**Computed values of lattice parameter c, mean nearest-neighbour distance and formation energy for crystals of space group Pmmm that contain boron**

Below are 8 crystals of space group Pmmm that contain boron with their lattice parameter c, mean nearest-neighbour distance and formation energy. All values are calculated, with PBEsol in the unnamed plane-wave code.

| crystal | c (Å) | mean nearest-neighbour distance (Å) | formation energy (eV/atom) |
|---|---|---|---|
| MgAl3B8 | 6.026 | 1.945 | −0.122 |
| WMoB8 | 5.765 | 1.864 | −0.187 |
| MnMoB4 | 5.250 | 1.914 | −0.309 |
| MnCrB4 | 5.161 | 1.887 | −0.341 |
| VWB4 | 5.238 | 1.926 | −0.475 |
| TaMnB4 | 5.194 | 1.920 | −0.479 |
| NbMnB4 | 5.206 | 1.921 | −0.502 |
| VMnB4 | 5.133 | 1.889 | −0.541 |

In this table the highest formation energy belongs to MgAl3B8, with −0.122 eV/atom, and the lowest formation energy to VMnB4, with −0.541 eV/atom. As a rule, the formation energy and the lattice parameter c rise together in this table, though not in every case. I note MnCrB4 and NbMnB4 as one departure from the rule. The formation energy of MnCrB4 (−0.341 eV/atom) is higher than that of NbMnB4 (−0.502 eV/atom), and still its lattice parameter c, 5.161 Å, is smaller than 5.206 Å. The 5 crystals that contain manganese have a mean formation energy of −0.434 eV/atom, the others one of −0.261 eV/atom. In the series VMnB4 −0.541 eV/atom, NbMnB4 −0.502 eV/atom, TaMnB4 −0.479 eV/atom, only one element changes, and the formation energy increases at every step.